The minimum direct gap and volume per atom of 12 crystals of four elements were calculated with LDA, using SIESTA, and are given in the table. The mean atomic mass column comes from the formula, not from the calculations. LDA usually gives volumes slightly smaller than measured, and so densities slightly too high.

\begin{tabular}{lrrrr}
\hline
crystal & structure & mean atomic mass (u) & minimum direct gap (eV) & volume per atom (Å³) \\
\hline
HfSi2GeO8 & P3m1 & 36.3 & 4.048 & 20.64 \\
Ba2TaBiO6 & I4/m & 76.1 & 2.671 & 15.26 \\
Ba2ScNbO6 & Fm-3m & 50.9 & 2.647 & 13.46 \\
Mg2ZnBeTe4 & R3m & 79.2 & 1.923 & 28.63 \\
ZnPbSeS & R3m & 95.9 & 1.516 & 26.45 \\
Ba3Ta2SnO9 & P-3m1 & 69.1 & 1.466 & 14.85 \\
Zr4CoIr3Sb4 & P-43m & 124.0 & 1.347 & 19.81 \\
Al4SbAsP2 & I-42m & 45.8 & 0.992 & 22.76 \\
AlB2SbP2 & P3m1 & 38.7 & 0.739 & 16.49 \\
AlGaCu2Se4 & I-4 & 67.5 & 0.639 & 21.43 \\
YSc2AlN4 & P1 & 32.7 & 0.367 & 11.27 \\
Cu2ZnSnS4 & I-42m & 54.9 & 0.146 & 19.00 \\
\hline
\end{tabular}

Mean atomic mass and minimum direct gap are not clearly related here. Mean minimum direct gap: 2.708 eV for the 4 crystals that contain oxygen, 0.959 eV for the others. Minimum direct gap is largest for HfSi2GeO8 (4.048 eV) and smallest for Cu2ZnSnS4 (0.146 eV).